# Calculated density, elastic constant C13 and shear modulus for crystals that contain lithium

The table below contains 9 crystals that contain lithium. For each of them it gives the density, elastic constant C13 and shear modulus, which were calculated with PBE using VASP.

```
crystal     structure  density (g/cm³)  C13 (GPa)  shear modulus (GPa)
Li2PtC2         P-3m1              5.7       19.3                30.16
Li7Cu2N3         R-3m              2.8       21.5                41.08
LiNbO3            R-3              4.3       16.9                34.03
LiInSe         P4/mmm              4.3       -1.1                11.97
NaLiLa2Se4     P4/mmm              4.7       17.8                26.65
NaLiTa2O6      P4/mmm              6.5       71.4               106.49
Li7Au2N3         R-3m              5.7       25.0                38.57
LiScCoH5       P4/nmm              2.9       17.3                36.89
Li2TaPO6         P4/m              5.5       73.0               132.10
```

Looking at the shear modulus and the elastic constant C13 side by side, the two tend to rise together. LiNbO3 and NaLiLa2Se4 go against this tendency. The shear modulus of LiNbO3 (34.03 GPa) is higher than that of NaLiLa2Se4 (26.65 GPa), yet its elastic constant C13 (16.9 GPa) is lower than the elastic constant C13 of NaLiLa2Se4 (17.8 GPa). The elastic constant C13 ranges from -1.1 GPa for LiInSe to 73.0 GPa for Li2TaPO6.

The calculations say nothing about whether all of these crystals can be made, and a few of them exist only on paper.